**Density and mean nearest-neighbour distance across crystals that contain gallium**

We calculate the density and mean nearest-neighbour distance of 19 crystals that contain gallium with PBE+D3(BJ), running CP2K, and collect the results in this table. The mean atomic mass does not come from the calculations. It follows directly from the formula.

```
crystal        structure  mean atomic mass (u)  density (g/cm³)  mean nearest-neighbour distance (Å)
GaSb              P4/mmm                    96              6.7                                 3.23
GaAgTe2            I-42d                   108              5.9                                 2.68
AlGaTeSe2            R3m                    76              5.5                                 2.63
Ga2In5SbAs6          R3m                    92              5.4                                 2.60
AlGaIn2Se6            R3                    80              5.7                                 2.58
GaInAs2            P-4m2                    84              5.4                                 2.53
GaS          zinc blende                    51              3.4                                 2.53
Al3GaCu2            Pmmm                    46              4.9                                 2.49
Ga2SbP             P-4m2                    73              4.9                                 2.47
GaInP2               R3m                    62              4.4                                 2.41
AlGaIn2P4             P1                    56              4.1                                 2.41
GaTeCl              Pnnm                    78              4.5                                 2.36
GaAlP2               R3m                    40              3.2                                 2.36
SrGaSnH             P3m1                    69              5.3                                 2.19
GaN            NiAs type                    42              7.0                                 2.15
Ga13C2              R-3m                    62              5.2                                 2.14
Ga2PN                 Cm                    46              4.9                                 2.09
GaBPN              P-6m2                    31              3.2                                 1.85
Al2GaB3P3N3         P31m                    24              3.5                                 1.77
```

GaSb has the largest mean nearest-neighbour distance in the table, at 3.23 Å, and Al2GaB3P3N3 has the smallest, at 1.77 Å. The mean atomic mass and the mean nearest-neighbour distance tend to rise together: a higher mean atomic mass usually comes with a larger mean nearest-neighbour distance. GaTeCl and GaS run against this tendency: GaTeCl has the higher mean atomic mass (78 u against 51 u), yet its mean nearest-neighbour distance is smaller (2.36 Å against 2.53 Å).